# Maximum zone-centre phonon frequency without LO shift and minimum direct gap computed for crystals that contain carbon

The table lists 11 crystals that contain carbon with their maximum zone-centre phonon frequency without LO shift and minimum direct gap. Every value comes from my WC calculations in SIESTA.

```
crystal           max. phonon at Γ, no LO shift (cm⁻¹)  minimum direct gap (eV)
Li2P2C (I4/mmm)                                   1210                     0.89
Li2As2C (I4/mmm)                                  1006                     0.71
Rb2PtC2 (P-3m1)                                   1796                     1.11
CaCN2 (R-3m)                                      2059                     4.24
Li2CN2 (I4/mmm)                                   2040                     3.87
MgC2 (I4/mmm)                                     1863                     3.16
K2PtC2 (P-3m1)                                    1799                     0.96
SiC (P3m1)                                         929                     2.82
SrC2 (P-1)                                        1835                     2.26
Cs2PtC2 (P-3m1)                                   1805                     1.30
CaC2 (P-1)                                        1835                     2.12
```

- The minimum direct gap ranges from 0.71 eV for Li2As2C up to 4.24 eV for CaCN2.
- I see a general trend: a larger minimum direct gap usually comes with a higher maximum zone-centre phonon frequency without LO shift.
- One case that goes against this is SiC and K2PtC2: SiC has the larger minimum direct gap of the two (2.82 eV against 0.96 eV), yet its maximum zone-centre phonon frequency without LO shift of 929 cm⁻¹ is lower than the 1799 cm⁻¹ of K2PtC2.
- Going down the group, the minimum direct gap rises at every step: K2PtC2 0.96 eV, Rb2PtC2 1.11 eV, Cs2PtC2 1.30 eV.
- For the 3 crystals that contain platinum I get a mean minimum direct gap of 1.12 eV, against 2.51 eV for all the others.